Calculations with AM05, performed in VASP 6.6.1, provide the mean nearest-neighbour distance, density and minimum optical phonon frequency of the 6 crystals that contain molybdenum shown below.

| crystal | mean nearest-neighbour distance (Å) | density (g/cm³) | min. optical phonon at Γ (cm⁻¹) |
|---|---|---|---|
| TiRu2Mo (P4/mmm) | 2.61 | 10.1 | 134.70 |
| Mo2C (CdI2 type) | 2.09 | 9.3 | 203.75 |
| W2MoSi6 (C222) | 2.55 | 8.9 | 157.37 |
| PtMo (Pmma) | 2.71 | 16.4 | 98.80 |
| TiTaMo2 (P4mm) | 2.71 | 11.0 | 124.63 |
| TiAlWMo (F-43m) | 2.71 | 9.7 | 133.64 |

There is a general tendency for the mean nearest-neighbour distance to be smaller when the minimum optical phonon frequency is higher.